The mean nearest-neighbour distance, ionisation energy and electron affinity in the following table are calculated values. They were obtained with PBEsol in VASP for 19 sheets that contain oxygen.

| crystal | mean nearest-neighbour distance (Å) | ionisation energy (eV) | electron affinity (eV) |
|---|---|---|---|
| ZrO2 | 2.107 | 7.9 | 3.40 |
| P2O3 | 1.632 | 6.4 | 2.44 |
| V2MoSiO10 | 1.667 | 8.3 | 6.34 |
| SnSiO3 | 1.854 | 5.6 | 1.91 |
| SbPO4 | 1.621 | 6.7 | 2.30 |
| CdPbO2 | 2.230 | 3.9 | 2.41 |
| BiIO | 2.675 | 6.3 | 4.73 |
| BiBrO | 2.602 | 7.2 | 4.80 |
| GaClO | 2.279 | 8.0 | 6.69 |
| GeSnSeO3 | 2.069 | 6.7 | 4.68 |
| Sr3SO6 | 1.883 | 4.2 | 1.58 |
| Ge2CO2 | 1.835 | 7.5 | 5.83 |
| HfSO4 | 1.569 | 5.0 | 4.96 |
| BiClO | 2.552 | 7.3 | 4.62 |
| GeSnO4 | 1.963 | 8.4 | 5.53 |
| HfSnO3 | 2.090 | 5.5 | 2.06 |
| YClO | 2.473 | 7.3 | 2.30 |
| GeSiO3 | 1.820 | 5.9 | 1.57 |
| ZrTe2O8 | 1.840 | 9.0 | 6.29 |

The electron affinity and the ionisation energy tend to move together in this table, although not every pair of crystals follows the pattern. Not every pair fits. Take HfSO4 (electron affinity 4.96 eV, ionisation energy 5.0 eV) and YClO (electron affinity 2.30 eV, ionisation energy 7.3 eV): HfSO4 has the larger electron affinity, yet its ionisation energy is lower. Likewise, CdPbO2 has a larger electron affinity than GeSiO3 (2.41 eV and 1.57 eV), although the ionisation energy of CdPbO2, 3.9 eV, is lower than the 5.9 eV found for GeSiO3. The ionisation energy ranges from 3.9 eV for CdPbO2 to 9.0 eV for ZrTe2O8.